Calculated values of electron affinity, minimum direct gap and surface energy across films that contain sulfur

The table that follows reports the electron affinity, minimum direct gap and surface energy of 16 films that contain sulfur, each calculated with PBE in VASP.

```
crystal         crystal structure    film  electron affinity (eV)  minimum direct gap (eV)  surface energy (J/m²)
Cd2SeS(11-20)                R-3m   8.0 Å                   4.907                      0.3                   0.42
PtS(101)                 P4_2/mmc  12.2 Å                   4.963                      0.5                   0.75
Ge5Te4S(010)                   Cm   6.2 Å                   4.268                      0.7                   0.30
In4SeS5(100)                   C2   9.7 Å                   5.166                      0.9                   0.31
La2SnS5(100)                 Pbam   7.9 Å                   5.244                      1.0                   0.31
Pb6SeS5(110)                 P2/m   7.4 Å                   4.106                      1.1                   0.32
InAgS2(110)                 I-42d   8.4 Å                   4.644                      1.2                   0.34
Cd5Te4S(11-20)                R3m   9.2 Å                   4.069                      1.4                   0.17
Sn2SeS(11-20)                R-3m   4.2 Å                   3.533                      1.5                   0.10
NaS(10-10)                  P-62m   4.4 Å                   2.359                      1.6                   0.39
CdS(10-10)               wurtzite   3.6 Å                   3.826                      2.0                   0.24
ZnHgSeS(11-20)               P3m1   4.1 Å                   3.939                      2.0                   0.14
SrS(110)                rock salt  12.9 Å                   1.946                      2.2                   0.81
Cd4SeS3(010)                   Cm   4.2 Å                   3.780                      2.3                   0.24
Zn2CdSeS2(100)               Imm2   4.0 Å                   3.519                      2.3                   0.25
La4S5O(010)                    Cm   8.6 Å                   2.071                      2.4                   0.57
```

The largest electron affinity in the table belongs to La2SnS5(100) (5.244 eV), and the smallest belongs to SrS(110) (1.946 eV). The minimum direct gap and the electron affinity largely run against each other, so a larger minimum direct gap mostly comes with a smaller electron affinity. The trend does not hold for La2SnS5(100) and Cd2SeS(11-20). Although the minimum direct gap of La2SnS5(100), 1.0 eV, is larger than that of Cd2SeS(11-20), 0.3 eV, its electron affinity is larger, at 5.244 eV against 4.907 eV.